**Survey of films with (100) faces with respect to mean nearest-neighbour distance and surface energy**

Calculations with PET-OMAD-S in UPET 0.3.1 were carried out for 9 films with (100) faces. The table gives the resulting mean nearest-neighbour distance and surface energy.

```
crystal         crystal structure    film  mean nearest-neighbour distance (Å)  surface energy (J/m²)
In5Sb2P3(100)               I-4m2   6.5 Å                                2.602                    0.6
Co2NiSi6(100)              I4/mmm   5.6 Å                                2.278                    1.9
Pd2Pt3(100)                  C2/m  12.0 Å                                2.689                    1.7
Al4CuPt(100)                 I422  12.1 Å                                2.516                    1.5
Cd2HgSe2S(100)               Imm2   6.4 Å                                2.542                    0.3
Te(100)                      Cmmm   6.8 Å                                3.035                    0.2
PtGe2(100)                   Pnnm   8.6 Å                                2.449                    1.6
Ga2In3P5(100)               I-4m2   4.0 Å                                2.392                    0.6
OsB2(100)                    Pmmn   4.3 Å                                1.865                    2.9
```

Crystals with a larger mean nearest-neighbour distance tend to have a lower surface energy, although the relation is not strict. Not every pair follows the trend, however. Pd2Pt3(100) has a larger mean nearest-neighbour distance than Ga2In3P5(100), with 2.689 Å compared with 2.392 Å, but its surface energy of 1.7 J/m² is higher than the 0.6 J/m² of Ga2In3P5(100). Al4CuPt(100) and Cd2HgSe2S(100) have nearly the same mean nearest-neighbour distance (2.516 Å and 2.542 Å), yet their surface energies differ clearly, at 1.5 J/m² and 0.3 J/m². The highest surface energy in the table belongs to OsB2(100) (2.9 J/m²), the lowest to Te(100) (0.2 J/m²).